Below are 10 crystals of space group Imm2 that contain phosphorus. Their minimum optical phonon frequency, shear modulus and band gap come from PBE calculations run in VASP.

```
crystal      min. optical phonon at Γ (cm⁻¹)  shear modulus (GPa)  band gap (eV)
In3SbAsP                                42.6                 24.0           0.00
Ga5Sb2As2P                              51.1                 36.0           0.00
Al5As4P                                 77.5                 41.2           1.45
Al3Ga2As2P3                             81.0                 45.2           1.51
Ga5SbP4                                 56.2                 45.3           0.47
Ga4InP5                                 67.5                 46.0           1.19
TiMoP2                                 197.8                104.5           0.00
Ta2AsP                                 126.2                106.1           0.00
TaVP2                                  173.4                111.8           0.00
B3PN2                                  369.3                246.1           0.72
```

In most cases a crystal whose shear modulus is higher than another's also has a minimum optical phonon frequency that is higher. This does not hold for Ga5SbP4 against Al5As4P. With 45.3 GPa its shear modulus is higher than the 41.2 GPa of Al5As4P, but its minimum optical phonon frequency is lower: 56.2 cm⁻¹ compared with 77.5 cm⁻¹. The minimum optical phonon frequency is highest for B3PN2 (369.3 cm⁻¹) and lowest for In3SbAsP (42.6 cm⁻¹).